## Table of band gap and mean nearest-neighbour distance for single layers that contain oxygen

For 7 single layers that contain oxygen, the band gap and mean nearest-neighbour distance were computed with PBEsol, using Quantum ESPRESSO 7.5. The results are given in the table.

| crystal | band gap (eV) | mean nearest-neighbour distance (Å) |
|---|---|---|
| Zn2In2O5 | 1.436 | 2.1220 |
| LaClO | 4.193 | 2.6065 |
| Al4TeSeSO | 0.270 | 2.1947 |
| In2Hg2O5 | 0.000 | 2.2584 |
| LiBrO4 | 3.345 | 1.7089 |
| CuSn5O6 | 0.000 | 2.1010 |
| NbO2 | 0.000 | 2.0615 |

For this set of crystals, the band gap does not follow the mean nearest-neighbour distance in any obvious way.